We calculated the density, volume per atom and formation energy of 10 crystals of space group P3m1 using PET-OMat-S+D3(BJ) as implemented in UPET 0.3.1, and the results are collected in the following table.

| crystal | density (g/cm³) | volume per atom (Å³) | formation energy (eV/atom) |
|---|---|---|---|
| TiSiC2 | 3.6 | 11.568 | -0.1529 |
| ScAlN2 | 3.4 | 12.297 | -1.5852 |
| Cu5AgCl6 | 4.5 | 19.695 | -0.5054 |
| Zn2SeS | 4.8 | 21.050 | -0.7509 |
| HfSnSe3S | 6.5 | 24.161 | -0.8944 |
| ZnHgSeS | 6.5 | 24.234 | -0.4383 |
| Ga3SbAs2 | 5.3 | 24.893 | -0.1941 |
| Cd2SeS | 5.2 | 26.908 | -0.6105 |
| Hg2SeS | 7.7 | 27.696 | -0.1666 |
| Cd3TeSeS | 5.4 | 29.363 | -0.5019 |

The density and the volume per atom tend to increase together, so that crystals whose density is higher mostly show a larger volume per atom. This trend does not hold for every pair, however. Of HfSnSe3S and Cd2SeS, HfSnSe3S has the higher density (6.5 g/cm³ against 5.2 g/cm³), yet its volume per atom (24.161 Å³) is smaller than that of Cd2SeS (26.908 Å³). For any crystal, the density is the quotient of the mean atomic mass and the volume per atom. If the mass is given in u and the volume in Å³, a factor of 1.6605 converts this quotient to g/cm³. For the 6 crystals that contain selenium, the mean density amounts to 6.0 g/cm³, whereas the other crystals have a mean of 4.2 g/cm³.